Ionisation energy, electron affinity and minimum direct gap in a set of single layers

The ionisation energy, electron affinity and minimum direct gap tabulated here were calculated for 11 single layers. The calculations used rSCAN and were run in VASP. Prior to these calculations, all structures had been relaxed using PBE.

```
crystal	ionisation energy (eV)	electron affinity (eV)	minimum direct gap (eV)
H3ClO	8.386	1.78	6.7
GaSbTe2Se	5.262	4.39	1.2
Zr2PtSnSe8	5.968	5.35	0.6
H3OF	9.359	1.41	8.0
H3BrO	7.882	2.04	6.0
Zr2PtSnS8	6.781	5.58	1.3
SbAsTe2Se	4.779	4.34	0.7
Cd2PI	4.489	3.61	0.9
ScSbTe2Se	5.545	4.29	1.3
PbO	4.803	1.93	2.9
InSbTe2Se	5.236	4.99	0.2
```

There is a general tendency for the minimum direct gap to be smaller where the electron affinity is larger, although the pattern is not strict. One departure from the trend involves Zr2PtSnS8 and SbAsTe2Se. The electron affinity is 5.58 eV for Zr2PtSnS8 and 4.34 eV for SbAsTe2Se, whereas the minimum direct gap is 1.3 eV and 0.7 eV respectively, so the minimum direct gap of Zr2PtSnS8 is larger despite its larger electron affinity.